Crystals of space group P6_3mc: mean nearest-neighbour distance, band gap and density

Listed below are 12 crystals of space group P6_3mc with their mean nearest-neighbour distance, band gap and density, each worked out in Quantum ESPRESSO with LDA.

| crystal | mean nearest-neighbour distance (Å) | band gap (eV) | density (g/cm³) |
|---|---|---|---|
| HfGeO4 | 1.753 | 4.613 | 3.6 |
| OsBC | 1.796 | 0.000 | 13.9 |
| NiO2 | 1.845 | 0.749 | 5.4 |
| Li2SeO | 2.101 | 0.000 | 3.6 |
| SnC | 2.163 | 1.091 | 7.0 |
| Na2SeO | 2.246 | 0.000 | 3.4 |
| K2SeO | 2.340 | 0.804 | 3.2 |
| WSeS | 2.432 | 0.768 | 8.9 |
| ReTeS | 2.482 | 0.000 | 9.7 |
| NbSeS | 2.486 | 0.000 | 5.8 |
| LiZnSb | 2.667 | 0.445 | 5.7 |
| K5AuAsP | 2.879 | 0.514 | 3.4 |

In this table, the mean nearest-neighbour distance and the band gap show no clear relation to each other.